Calculated density of states near the Fermi level and density of crystals that contain aluminium

In this exercise we work with 9 crystals that contain aluminium, whose density of states near the Fermi level and density were computed at the rVV10 level in VASP.

| crystal | DOS within 0.2 eV of the Fermi level (states/eV per atom) | density (g/cm³) |
|---|---|---|
| VAl (WC type) | 0.71 | 4.449 |
| Al2Ni (P2_1/m) | 0.48 | 4.544 |
| Al3Cu2 (P-3m1) | 0.28 | 4.551 |
| SrCaHfAlO6 (F-43m) | 0.45 | 5.730 |
| Al4Ni3Ag (P4/mmm) | 0.34 | 6.104 |
| Al4Ni3Pd (P4/mmm) | 0.40 | 6.298 |
| Al4Ni3Ru (P4/mmm) | 0.37 | 6.327 |
| Al4Ni3Rh (P4/mmm) | 0.52 | 6.343 |
| Al4Ni3Pt (P4/mmm) | 0.43 | 7.685 |

The density ranges from 4.449 g/cm³ for VAl up to 7.685 g/cm³ for Al4Ni3Pt. Within this table, density of states near the Fermi level and density show no clear relation. Averaged over the 6 crystals that contain nickel, the density comes to 6.217 g/cm³, compared with 4.910 g/cm³ for the rest.